**Maximum atomic spin moment and mean nearest-neighbour distance of selected films with (010) faces**

Below are 8 films with (010) faces with their maximum atomic spin moment and mean nearest-neighbour distance. The values come from PBE calculations in the unnamed code.

| crystal | crystal structure | film | max. spin moment of an atom (μB) | mean nearest-neighbour distance (Å) |
|---|---|---|---|---|
| Li2VO3(010) | Cc | 12.7 Å | 1.10 | 1.86 |
| Mg3Zn4Co2O9(010) | – | 15 Å, Co at the surface | 2.23 | 1.95 |
| CoAs(010) | Pnma | 3.5 Å | 0.11 | 2.33 |
| Co5NiRu(010) | Cm | 5.1 Å | 1.92 | 2.39 |
| CrAs(010) | Pnma | 3.6 Å | 2.57 | 2.44 |
| Fe2CoPt(010) | Immm | 4.3 Å | 2.99 | 2.47 |
| MnZnPd4(010) | P2_1/m | 6.2 Å | 4.08 | 2.58 |
| KEuAl2Au2(010) | Cm | 7.3 Å | 6.87 | 2.80 |

Of all the entries, KEuAl2Au2(010) has the largest mean nearest-neighbour distance, at 2.80 Å. The smallest is that of Li2VO3(010), at 1.86 Å. Crystals with a larger mean nearest-neighbour distance mostly have a larger maximum atomic spin moment as well. CoAs(010) and Li2VO3(010) go against this: CoAs(010) has the larger mean nearest-neighbour distance (2.33 Å against 1.86 Å), yet its maximum atomic spin moment is smaller (0.11 μB against 1.10 μB).